Crystals of two elements: density and mean nearest-neighbour distance

Listed here are 14 crystals of two elements with their density and mean nearest-neighbour distance, all calculated at the EAM level using LAMMPS.

| crystal | structure | density (g/cm³) | mean nearest-neighbour distance (Å) |
|---|---|---|---|
| Au4Pt | R-3m | 19.658 | 2.826 |
| PdPt3 | I4/mmm | 19.273 | 2.761 |
| W3Mo | P4/mmm | 16.920 | 2.743 |
| Pd5Pt3 | I4/mmm | 15.806 | 2.743 |
| AgPt | CsCl type | 15.762 | 2.747 |
| AlW3 | Immm | 14.550 | 2.741 |
| Cu2Pt | P-3m1 | 14.328 | 2.554 |
| WMo2 | P-3m1 | 13.164 | 2.731 |
| TiW | R3 | 11.113 | 2.649 |
| CoPd | P-3m1 | 10.423 | 2.568 |
| Al3Pt2 | P-3m1 | 9.538 | 2.567 |
| FeAg | R-3m | 9.109 | 2.757 |
| Co5Cu3 | Pmm2 | 8.842 | 2.496 |
| FeCo2 | P-6m2 | 8.577 | 2.507 |

At the top end, Au4Pt reaches a mean nearest-neighbour distance of 2.826 Å, and at the bottom end Co5Cu3 has 2.496 Å. In most cases a crystal with a larger mean nearest-neighbour distance also has a higher density. Compare FeAg and Cu2Pt: 2.757 Å against 2.554 Å for the mean nearest-neighbour distance, but 9.109 g/cm³ against 14.328 g/cm³ for the density, so the density of FeAg is lower despite its larger mean nearest-neighbour distance.